**Formation energy, density and mean nearest-neighbour distance of crystals that contain oxygen**

The table below lists formation energy, density and mean nearest-neighbour distance for 12 crystals that contain oxygen. All values are calculated, using PBEsol in VASP 6.6.1.

| crystal | structure | formation energy (eV/atom) | density (g/cm³) | mean nearest-neighbour distance (Å) |
|---|---|---|---|---|
| Li7InO4 | Pmmm | -1.452 | 2.827 | 1.90 |
| Zn2WGeO6 | R3 | -1.636 | 6.763 | 1.90 |
| Al2InCuO4 | P-6m2 | -2.203 | 5.671 | 1.94 |
| AlCu3Rh2O6 | C2/m | -1.180 | 6.540 | 1.87 |
| CoCuSeO | R3m | -0.379 | 6.549 | 1.98 |
| Sr2MnWO6 | Fm-3m | -2.533 | 6.977 | 2.11 |
| MgGeO2 | P2_1/m | -1.827 | 3.992 | 1.93 |
| HfTaO4 | P-4m2 | -3.019 | 11.134 | 2.06 |
| TiSi3O8 | P-43m | -2.112 | 4.371 | 1.88 |
| SiAs2O7 | P6_3/m | -1.636 | 3.702 | 1.71 |
| ZnFeO2 | P-6m2 | -1.084 | 5.583 | 1.98 |
| Zn3Cd2O5 | Cm | -1.281 | 6.208 | 2.01 |

HfTaO4 has the lowest formation energy here, -3.019 eV/atom. At the other end is CoCuSeO, with -0.379 eV/atom. In this set, formation energy and density look unrelated. A similar density doesn't mean a similar formation energy. Al2InCuO4 has 5.671 g/cm³ and ZnFeO2 has 5.583 g/cm³, yet their formation energies are -2.203 eV/atom and -1.084 eV/atom.